## Calculated values of volume per atom and formation energy for crystals that contain silicon

The following table collects the calculated volume per atom and formation energy of 10 crystals that contain silicon. The calculations were carried out in GPAW at the PBEsol level.

| crystal | structure | volume per atom (Å³) | formation energy (eV/atom) |
|---|---|---|---|
| Li2CdSi2Sn | R3m | 19.76 | −0.0977 |
| NiSi | Pmmn | 11.36 | −0.5365 |
| TiNbSi2 | Heusler | 14.97 | −0.3100 |
| Ti2VSiC4 | P3m1 | 11.79 | −0.0240 |
| BaPtSi | P2_13 | 24.33 | −0.9481 |
| Co2PtSi6 | P-3m1 | 13.65 | −0.5408 |
| SiSe2 | P6_222 | 31.43 | −0.1570 |
| VWSi3Ge | Cm | 13.44 | −0.3872 |
| Si3SnC4 | P3m1 | 11.69 | 0.1240 |
| Co3Mo3SiGe2 | P-6 | 12.89 | −0.2748 |

With respect to the volume per atom, the extremes are SiSe2 at 31.43 Å³ and NiSi at 11.36 Å³. For the crystals in the table, the volume per atom does not follow the formation energy in any evident way.